### Crystals that contain sulfur compared by effective hole mass, minimum direct gap, density and mean nearest-neighbour distance

These 7 crystals that contain sulfur are listed with their effective hole mass, minimum direct gap, density and mean nearest-neighbour distance, which we calculated with rVV10 in the unnamed code.

| crystal | structure | hole mass (mₑ) | minimum direct gap (eV) | density (g/cm³) | mean nearest-neighbour distance (Å) |
|---|---|---|---|---|---|
| Zr2Sn2SeS7 | P3m1 | 0.55 | 1.073 | 4.209 | 2.6196 |
| Hf2Sn2SeS7 | P3m1 | 0.52 | 1.090 | 5.258 | 2.6092 |
| Ga8Se5S3 | P3m1 | 0.18 | 0.490 | 4.452 | 2.4561 |
| GeSnS3 | P2_1/c | 0.78 | 1.440 | 3.794 | 2.3428 |
| H3C4S2NO | P-1 | 0.75 | 1.101 | 1.803 | 1.3052 |
| H2C4SN | P2_1/c | 2.48 | 2.799 | 1.737 | 1.2734 |
| H5C4SNO4 | P-1 | 4.34 | 3.538 | 1.820 | 1.2168 |

Sort by effective hole mass and the minimum direct gap mostly climbs along, though a few crystals step out of line. The trend fails for Zr2Sn2SeS7 and Hf2Sn2SeS7. Zr2Sn2SeS7 leads in effective hole mass, 0.55 mₑ to 0.52 mₑ, and yet its minimum direct gap of 1.073 eV is smaller than the 1.090 eV of Hf2Sn2SeS7.

The mean minimum direct gap is 2.479 eV for the 3 crystals that contain carbon and 1.023 eV for all the others. The largest minimum direct gap belongs to H5C4SNO4, at 3.538 eV, and the smallest minimum direct gap to Ga8Se5S3, at 0.490 eV.